### Transverse speed of sound, bulk modulus and mean nearest-neighbour distance of crystals of three elements

The table lists the transverse speed of sound, bulk modulus and mean nearest-neighbour distance of 11 crystals of three elements. We calculate all values with PET-OMat-S in UPET 0.3.1.

```
crystal           transverse speed of sound (km/s)  bulk modulus (GPa)  mean nearest-neighbour distance (Å)
ZnGeTe2 (P4/mmm)                              2.04                  46                                 2.94
TiAlAg2 (P4/mmm)                              2.06                 102                                 2.81
Si3Sn4Pb (Pmm2)                               1.98                  44                                 2.64
Ti2SiGe (C2/m)                                2.88                 121                                 2.62
NbGaNi2 (P4/mmm)                              2.83                 173                                 2.56
Li2NiAs2 (Cmcm)                               2.47                  49                                 2.53
Ni2SeS (P-6m2)                                1.58                 119                                 2.42
NbVN2 (Pmm2)                                  5.58                 325                                 2.14
VWC (Pna2_1)                                  3.43                 279                                 2.05
RuWO4 (P-42_1m)                               3.45                 234                                 1.98
CrCoB8 (C2/m)                                 6.76                 264                                 1.78
```

The mean nearest-neighbour distance ranges from 1.78 Å for CrCoB8 up to 2.94 Å for ZnGeTe2. As a rule, the table shows a smaller mean nearest-neighbour distance for crystals whose bulk modulus is higher. Compared with Li2NiAs2, Ti2SiGe goes against the trend. It has a higher bulk modulus, 121 GPa instead of 49 GPa, and still its mean nearest-neighbour distance of 2.62 Å is larger than the 2.53 Å of Li2NiAs2.